Crystals that contain nitrogen, calculated density of states near the Fermi level, maximum atomic spin moment and degree of spin polarisation near the Fermi level

The table lists the density of states near the Fermi level, maximum atomic spin moment and degree of spin polarisation near the Fermi level of 7 crystals that contain nitrogen, calculated with PBE in GPAW. All calculations use structures relaxed earlier with PBEsol.

| crystal | structure | DOS within 0.2 eV of the Fermi level (states/eV per atom) | max. spin moment of an atom (μB) | degree of spin polarisation (%) |
|---|---|---|---|---|
| VFeN2 | P-4m2 | 0.8 | 0.3 | 1.24 |
| VCo2N3 | P-3m1 | 0.7 | 0.6 | 30.99 |
| CrWN2 | P3m1 | 0.5 | 1.7 | 43.08 |
| Ni4N | Pm-3m | 1.5 | 0.7 | 44.70 |
| HfCrCN | P4/mmm | 0.4 | 2.2 | 46.55 |
| ZrCrCN | R3m | 0.5 | 2.1 | 50.82 |
| HfTiCr2N4 | P2/m | 0.2 | 2.2 | 74.71 |

The degree of spin polarisation near the Fermi level ranges from 1.24 % for VFeN2 to 74.71 % for HfTiCr2N4. As a rule, the maximum atomic spin moment is larger where the degree of spin polarisation near the Fermi level is higher. The tendency fails for Ni4N compared with CrWN2: degree of spin polarisation near the Fermi level 44.70 % against 43.08 %, yet maximum atomic spin moment 0.7 μB against 1.7 μB, so its maximum atomic spin moment is smaller despite its higher degree of spin polarisation near the Fermi level. Mean degree of spin polarisation near the Fermi level: 53.79 % for the 4 crystals that contain chromium, 25.64 % for the rest.